For 9 point defects in crystals that contain nitrogen, the table gives the distance to the site's neighbours, density of states near the Fermi level and change in volume per atom. These are calculated values, obtained with PBEsol in VASP.

```json
[
  {"crystal": "Cu2NF", "crystal structure": "P-4m2", "defect": "C-doped, cell of 32 atoms", "mean distance to neighbours (Å)": 1.874, "DOS within 0.4 eV of the Fermi level (states/eV per atom)": 0.34, "change in volume (%)": -0.3},
  {"crystal": "ZrHf3C2N2", "crystal structure": "Pmm2", "defect": "12.5% O", "mean distance to neighbours (Å)": 2.356, "DOS within 0.4 eV of the Fermi level (states/eV per atom)": 0.23, "change in volume (%)": 0.1},
  {"crystal": "ZrTi2Cr2N5", "crystal structure": "R3m", "defect": "20% C", "mean distance to neighbours (Å)": 2.181, "DOS within 0.4 eV of the Fermi level (states/eV per atom)": 0.44, "change in volume (%)": 1.6},
  {"crystal": "TaNbCN", "crystal structure": "R-3m", "defect": "Bi-doped, cell of 32 atoms", "mean distance to neighbours (Å)": 2.348, "DOS within 0.4 eV of the Fermi level (states/eV per atom)": 0.31, "change in volume (%)": 2.8},
  {"crystal": "HfTi2N3", "crystal structure": "I4/mmm", "defect": "Pb-doped, cell of 30 atoms", "mean distance to neighbours (Å)": 2.352, "DOS within 0.4 eV of the Fermi level (states/eV per atom)": 0.39, "change in volume (%)": 3.6},
  {"crystal": "Ta8N5", "crystal structure": "P4/mmm", "defect": "12.5% Sb", "mean distance to neighbours (Å)": 2.241, "DOS within 0.4 eV of the Fermi level (states/eV per atom)": 0.47, "change in volume (%)": 4.0},
  {"crystal": "TiMoN2", "crystal structure": "P-6m2", "defect": "25% Sb", "mean distance to neighbours (Å)": 2.284, "DOS within 0.4 eV of the Fermi level (states/eV per atom)": 0.42, "change in volume (%)": 4.1},
  {"crystal": "TaNb2N3", "crystal structure": "P-6m2", "defect": "Se-doped, cell of 24 atoms", "mean distance to neighbours (Å)": 2.383, "DOS within 0.4 eV of the Fermi level (states/eV per atom)": 0.13, "change in volume (%)": 5.2},
  {"crystal": "NbMoN2", "crystal structure": "Imm2", "defect": "25% S", "mean distance to neighbours (Å)": 2.462, "DOS within 0.4 eV of the Fermi level (states/eV per atom)": 0.31, "change in volume (%)": 12.5}
]
```

In general, crystals with a larger distance to the site's neighbours have a lower density of states near the Fermi level, although the relation is only approximate. The trend does not hold for Ta8N5 with 12.5% Sb and C-doped Cu2NF. With 2.241 Å against 1.874 Å, Ta8N5 with 12.5% Sb has the larger distance to the site's neighbours, and still its density of states near the Fermi level, at 0.47 states/eV per atom, is higher than that of C-doped Cu2NF, at 0.34 states/eV per atom.